This table holds 7 crystals that contain strontium. Its columns give the minimum direct gap, electronic permittivity and density. All values came from PBE calculations in the unnamed plane-wave code.

```
crystal          structure  minimum direct gap (eV)  electronic relative permittivity  density (g/cm³)
SrMgCl4             Cmc2_1                     4.94                             2.933             2.69
SrPbCl4               R-3m                     4.15                             3.671             4.14
SrHfO3    cubic perovskite                     4.00                             4.394             7.30
SrMgH4              Cmc2_1                     3.29                             4.122             2.55
Sr2MgWO6              I4/m                     3.05                             4.343             6.26
BaSrO2                R-3m                     2.69                             4.026             5.46
SrTiO3    cubic perovskite                     2.20                             6.288             5.00
```

A higher electronic permittivity generally went with a smaller minimum direct gap. This was a tendency, not a strict rule. Compare SrHfO3 with BaSrO2. The electronic permittivity of SrHfO3 was 4.394, that of BaSrO2 was 4.026. The minimum direct gap came to 4.00 eV and 2.69 eV. So the minimum direct gap of SrHfO3 was larger, against the tendency. SrMgCl4 had the largest minimum direct gap in the table, 4.94 eV. SrTiO3 had the smallest, 2.20 eV. The mean minimum direct gap was 2.98 eV for the 4 crystals that contain oxygen. It was 4.13 eV for all other crystals. PBE tends to overestimate volumes a little. The densities are then a little too low.